## Computed values for crystals of space group R-3: volumes per atom

The table covers 13 crystals of space group R-3. Its columns give the volumes per atom, as calculated with rigid-ion Morse in LAMMPS 22 Jul 2025. The mean atomic mass is not a calculated result. It follows from the chemical formula.

| crystal | mean atomic mass (u) | volume per atom (Å³) |
|---|---|---|
| Li8ZrO6 | 16 | 9.1 |
| Li8SnO6 | 18 | 8.9 |
| Ti3SiO8 | 25 | 9.4 |
| TiMnO3 | 30 | 11.2 |
| SiGe3O8 | 31 | 8.7 |
| CaGeO3 | 32 | 11.6 |
| Ti3SnO8 | 33 | 10.2 |
| MnGeO3 | 35 | 10.5 |
| CaZrO3 | 36 | 13.9 |
| Zr3SnO8 | 43 | 11.5 |
| MnSnO3 | 44 | 12.2 |
| TiSn3O8 | 44 | 10.8 |
| NiSnO3 | 45 | 11.3 |

Most crystals with a higher mean atomic mass also show a larger volume per atom. The tendency does not hold for TiSn3O8 and CaGeO3. The mean atomic mass of TiSn3O8 is higher: 44 u against 32 u. But its volume per atom is smaller: 10.8 Å³ against 11.6 Å³. NiSnO3 and CaZrO3 likewise depart from the pattern. Although NiSnO3 has a higher mean atomic mass (45 u versus 36 u), its volume per atom is smaller (11.3 Å³ versus 13.9 Å³). The smallest volume per atom is found for SiGe3O8, with 8.7 Å³. The largest is found for CaZrO3, with 13.9 Å³.